I ran MS2 calculations in GPAW for 12 crystals of the WC type, and the table collects the resulting lattice parameter c, mean nearest-neighbour distance and formation energy.

| crystal | c (Å) | mean nearest-neighbour distance (Å) | formation energy (eV/atom) |
|---|---|---|---|
| MoP | 3.193 | 2.45 | −0.589 |
| TaS | 3.335 | 2.51 | −0.700 |
| VS | 3.089 | 2.38 | −0.885 |
| AgAu | 4.733 | 2.88 | −0.035 |
| GaP | 3.104 | 2.59 | 0.145 |
| NbS | 3.320 | 2.52 | −0.986 |
| TiV | 4.623 | 2.77 | 0.219 |
| AgPd | 4.636 | 2.79 | −0.037 |
| BP | 2.603 | 2.17 | 1.014 |
| WS | 3.478 | 2.48 | 0.217 |
| AgPt | 4.735 | 2.76 | −0.022 |
| BN | 2.214 | 1.80 | 1.404 |

Of all the crystals in the table, AgAu has the largest mean nearest-neighbour distance, 2.88 Å. The smallest mean nearest-neighbour distance, 1.80 Å, belongs to BN. Crystals with a larger lattice parameter c mostly turn out to have a larger mean nearest-neighbour distance as well.

The tendency does not hold for WS compared with GaP. Although the lattice parameter c of WS is larger (3.478 Å against 3.104 Å), its mean nearest-neighbour distance, 2.48 Å, is smaller than the 2.59 Å of GaP. A further case is AgPt compared with AgPd. Here AgPt has the larger lattice parameter c (4.735 Å, against 4.636 Å for AgPd), and still its mean nearest-neighbour distance of 2.76 Å is smaller than the 2.79 Å I obtained for AgPd. In the series VS 2.38 Å, NbS 2.52 Å, TaS 2.51 Å, one element goes down its group each time, but the mean nearest-neighbour distance neither rises nor falls throughout.